# Calculated density of states near the Fermi level, change in volume per atom and distance to the site's neighbours for point defects in crystals that contain silicon

Each row is one of 10 point defects in crystals that contain silicon, with its calculated density of states near the Fermi level, change in volume per atom and distance to the site's neighbours. The method was PBE, and the program was VASP.

| crystal | crystal structure | defect | DOS within 0.4 eV of the Fermi level (states/eV per atom) | change in volume (%) | mean distance to neighbours (Å) |
|---|---|---|---|---|---|
| CaAl2Si2 | P-3m1 | Pb-doped, cell of 30 atoms | 0.157 | 2.36 | 2.734 |
| Pd4Si3Ge | Pm | 8.33% Sb, −3% biaxial strain in the (010) plane | 0.285 | 2.11 | 2.726 |
| LaMnSi | P4/nmm | 12.5% In | 0.918 | 1.90 | 2.704 |
| MoSi2 | Fmmm | Nb-doped, +0.75% biaxial strain in the (110) plane, cell of 27 atoms | 0.181 | 0.34 | 2.651 |
| Ta5Si3 | I4/mcm | 16.7% Ge | 0.376 | 0.85 | 2.633 |
| CoNi2Si6 | Immm | 4.17% Ge | 0.202 | 0.96 | 2.389 |
| Si5Ge3C2 | R3m | Al-doped, cell of 30 atoms | 0.159 | 0.26 | 2.377 |
| Si2GeC | P3m1 | 5.56% Ga | 0.155 | -0.08 | 2.340 |
| TaSiC2 | P6_3mc | V-doped, cell of 32 atoms | 0.364 | -1.41 | 1.993 |
| NbSi3C4 | P3m1 | N-doped, cell of 32 atoms | 0.268 | -0.55 | 1.891 |

Crystals with a larger change in volume per atom tend to have a larger distance to the site's neighbours. Exceptions exist. Take CoNi2Si6 with 4.17% Ge: its change in volume per atom, 0.96 %, is larger than that of Nb-doped MoSi2, 0.34 %. Yet its distance to the site's neighbours, 2.389 Å, is smaller than that of Nb-doped MoSi2, 2.651 Å. Averaged over the 4 crystals that contain carbon, the change in volume per atom is -0.45 %. Over all other crystals it is 1.42 %.